Using Quantum ESPRESSO 7.5, rVV10 calculations were carried out for 9 crystals of space group P3m1 that contain sulfur. The table holds their calculated lattice parameter a and minimum direct gap.

\begin{tabular}{lrr}
\hline
crystal & a (Å) & minimum direct gap (eV) \\
\hline
WMoTe3S & 3.501 & 0.626 \\
HgPbS2 & 4.281 & 0.735 \\
In3GeSbS7 & 3.897 & 0.852 \\
Sn2SeS3 & 3.780 & 0.858 \\
Sc2Ge2Se2S3 & 3.871 & 0.990 \\
Zr2SeS3 & 3.729 & 1.006 \\
Al4TeSeS2 & 3.804 & 1.025 \\
W2Se3S & 3.310 & 1.168 \\
Zn2SeS & 3.939 & 1.202 \\
\hline
\end{tabular}

Of all entries, HgPbS2 gave the largest lattice parameter a (4.281 Å) and W2Se3S the smallest (3.310 Å). Across the entries, the minimum direct gap and the lattice parameter a varied without a clear pattern between them.

Whether every crystal listed here can be synthesised was not established by the calculations. Some are known only as hypothetical structures.